# Computed values of density and bulk modulus for crystals of space group Cmm2

Calculations with PET-OMat-S in UPET yield the density and bulk modulus of 18 crystals of space group Cmm2, which the table collects.

| crystal | density (g/cm³) | bulk modulus (GPa) |
|---|---|---|
| Na3LiBr2Cl2 | 2.090 | 16.48 |
| Mg3Zn2BeCd2S8 | 3.306 | 61.06 |
| Si5GeSn2 | 3.858 | 65.53 |
| Si5Sn2C | 3.902 | 81.14 |
| CaMg2CdI2N2 | 3.943 | 38.63 |
| Mg3HgSe2S2 | 3.977 | 48.06 |
| Y3ZnTlAs2P2 | 4.364 | 37.21 |
| NiCu3Se2S2 | 4.957 | 28.92 |
| Zn3CdTeSe2S | 5.070 | 51.29 |
| Si5GePb2 | 5.115 | 56.00 |
| Hf2NbFeO8 | 7.204 | 195.32 |
| ZrFe3Mo3Sn6 | 8.741 | 119.66 |
| Co7Cu | 9.041 | 175.87 |
| NbMo | 9.246 | 207.83 |
| Co7Ru | 9.566 | 154.97 |
| Nb2WMo3 | 10.943 | 225.97 |
| TaAgW2 | 16.065 | 190.80 |
| Ta5W3 | 17.386 | 218.01 |

With 17.386 g/cm³, Ta5W3 has the highest density of all, while the density of Na3LiBr2Cl2, 2.090 g/cm³, is the lowest in the table. On the whole, a higher density goes with a higher bulk modulus. NiCu3Se2S2 and Mg3Zn2BeCd2S8 go against this tendency: NiCu3Se2S2 has the higher density of the two (4.957 g/cm³ against 3.306 g/cm³), yet its bulk modulus, 28.92 GPa, is lower than that of Mg3Zn2BeCd2S8, 61.06 GPa. Y3ZnTlAs2P2 and Si5GeSn2 form a second exception: Y3ZnTlAs2P2 has the higher density (4.364 g/cm³ against 3.858 g/cm³), yet its bulk modulus is lower (37.21 GPa against 65.53 GPa).